Here, 14 films with (11-20) faces are listed with their electron affinity, minimum direct gap and ionisation energy. Each value was computed with HSEsol in VASP. The atomic positions and cells were relaxed with PBEsol beforehand.

| crystal | crystal structure | film | electron affinity (eV) | minimum direct gap (eV) | ionisation energy (eV) |
|---|---|---|---|---|---|
| LuCuIN(11-20) | P3m1 | 5.6 Å | 2.5 | 2.148 | 4.48 |
| YCuSO(11-20) | R3m | 7.6 Å | 2.1 | 2.966 | 4.95 |
| ScInN2(11-20) | P3m1 | 7.1 Å | 3.0 | 2.489 | 5.33 |
| GaInAs2(11-20) | R3m | 8.3 Å | 3.7 | 1.667 | 5.38 |
| GaAlSb2(11-20) | R3m | 4.3 Å | 3.6 | 1.974 | 5.44 |
| Ge(11-20) | P6_3/mmc | 6.0 Å, H-capped | 2.8 | 2.997 | 5.44 |
| CdHg2Te3(11-20) | P3m1 | 9.2 Å | 4.1 | 1.455 | 5.53 |
| Mg3ZnO4(11-20) | R-3m | 7.5 Å | 2.9 | 2.810 | 5.68 |
| Cd2HgTe2Se(11-20) | P3m1 | 6.7 Å | 3.8 | 1.942 | 5.77 |
| Cd3Hg2Ge5N10(11-20) | – | 8 Å, Hg at the surface | 5.1 | 0.922 | 6.02 |
| ZnCdTeSe(11-20) | P3m1 | 8.5 Å | 3.6 | 2.383 | 6.03 |
| Al5As2P3(11-20) | R3m | 7.9 Å | 4.2 | 2.137 | 6.08 |
| Al2AsP(11-20) | R3m | 3.9 Å | 3.5 | 2.930 | 6.35 |
| ZnHgSeS(11-20) | P3m1 | 4.0 Å | 3.5 | 3.059 | 6.59 |

In most cases, a larger electron affinity goes with a smaller minimum direct gap. Comparing ZnHgSeS(11-20) and LuCuIN(11-20) shows an exception. The electron affinity is larger for ZnHgSeS(11-20) (3.5 eV) than for LuCuIN(11-20) (2.5 eV). The minimum direct gap, however, is larger for ZnHgSeS(11-20) (3.059 eV) than for LuCuIN(11-20) (2.148 eV). A mean electron affinity of 4.1 eV is found for the 4 crystals that contain cadmium. The remaining crystals give a mean of 3.2 eV.